## Calculated Debye temperature, elastic constant C11 and elastic constant C33 of crystals of three elements

The table lists the Debye temperature, elastic constant C11 and elastic constant C33 of 14 crystals of three elements, calculated with PET-OMAD-S in UPET.

| crystal | elastic Debye temperature (K) | C11 (GPa) | C33 (GPa) |
|---|---|---|---|
| RbBrO3 (R3m) | 222 | 42.21 | 23.1 |
| CsLiTe (P4/nmm) | 138 | 32.07 | 24.6 |
| HgCdTe2 (P3m1) | 135 | 56.25 | 66.2 |
| SnPb2S3 (P-3m1) | 217 | 86.52 | 69.0 |
| Ga2PdSi2 (P-3m1) | 277 | 107.94 | 108.5 |
| NaYO2 (R-3m) | 459 | 219.52 | 115.3 |
| Si5Ge3Sn2 (R3m) | 308 | 105.69 | 121.3 |
| AlIn2P3 (P3m1) | 330 | 120.79 | 132.2 |
| Zr3TiH8 (I4/mmm) | 306 | 156.48 | 133.4 |
| ScCuAs2 (P4/nmm) | 375 | 177.89 | 134.9 |
| Si5Ge3C2 (I-4m2) | 524 | 197.04 | 192.5 |
| ZnGeO3 (R-3) | 457 | 349.13 | 253.9 |
| NbMoB4 (P6/mmm) | 785 | 530.50 | 377.9 |
| TiMoC2 (P4/mmm) | 719 | 481.40 | 585.6 |

In most cases, the elastic constant C11 is higher where the Debye temperature is higher. One case against the trend: for Si5Ge3C2 the Debye temperature is 524 K and the elastic constant C11 is 197.04 GPa, for ZnGeO3 the Debye temperature is 457 K and the elastic constant C11 is 349.13 GPa. The higher Debye temperature here comes with the lower elastic constant C11. Of all entries, NbMoB4 shows the highest Debye temperature (785 K) and HgCdTe2 the lowest Debye temperature (135 K).